Crystals that contain cobalt: formation energy and mean nearest-neighbour distance

Each of the 13 crystals that contain cobalt in this table has its formation energy and mean nearest-neighbour distance given, calculated with vdW-DF-cx in SIESTA.

\begin{tabular}{lrrr}
\hline
crystal & structure & formation energy (eV/atom) & mean nearest-neighbour distance (Å) \\
\hline
Mg2Co3O5 & I-4m2 & -1.567 & 1.94 \\
CaCoO2 & P4/mmm & -2.175 & 2.03 \\
CoSi & P2\_13 & -0.678 & 2.32 \\
Co2Ni2SiGe3 & P1 & -0.319 & 2.32 \\
Co2SiGe & P2\_1 & -0.419 & 2.33 \\
Co4SiGe3 & R3 & -0.309 & 2.35 \\
NbCo6Si2Ge4 & P-6m2 & -0.370 & 2.41 \\
Ta2Co9W & R3m & -0.251 & 2.46 \\
V2MnCo & P4/mmm & -0.207 & 2.46 \\
FeCoCuPd & Pmmm & 0.072 & 2.52 \\
CoMo2 & Fmmm & 0.038 & 2.54 \\
CoAgPdSn & Pm & 0.006 & 2.71 \\
CoPb2TeSe2 & P3m1 & -0.208 & 2.74 \\
\hline
\end{tabular}

The formation energy ranges from -2.175 eV/atom for CaCoO2 up to 0.072 eV/atom for FeCoCuPd. Crystals with a larger mean nearest-neighbour distance mostly have a higher formation energy too. Compare CoPb2TeSe2 and FeCoCuPd. The mean nearest-neighbour distance of CoPb2TeSe2 is larger, 2.74 Å against 2.52 Å, but its formation energy is lower: -0.208 eV/atom against 0.072 eV/atom.

Not all of these crystals are necessarily makeable, and the calculations do not show which are. Some exist only on paper.